Data for crystals of space group P3m1: net spin moments per atom

The table below lists the net spin moments per atom of 11 crystals of space group P3m1, as I calculated them with LDA in SIESTA 5.4.2. For the structures I relied on a prior relaxation with PBE+D3(BJ). Unlike the other columns, the mean atomic mass comes from the formula, not from the calculations.

| crystal | mean atomic mass (u) | net moment per atom (μB) |
|---|---|---|
| VSnS4 | 50 | 0.17 |
| ZrVSeS3 | 53 | 0.16 |
| V2Mo2TeS7 | 54 | 0.08 |
| ReMo3SeS7 | 65 | 0.02 |
| TaReMo2S8 | 68 | 0.02 |
| VMoTeSeS2 | 70 | 0.10 |
| VSnSe4 | 81 | 0.18 |
| NbReSe2S2 | 84 | 0.00 |
| V2W2TeSe7 | 96 | 0.13 |
| TaReSe2S2 | 98 | 0.00 |
| VSnTe4 | 113 | 0.25 |

In the series VSnS4 0.17 μB, VSnSe4 0.18 μB, VSnTe4 0.25 μB, only one element changes, and the net spin moment per atom increases at every step. The mean atomic mass and the net spin moment per atom do not appear to be related in any clear way here.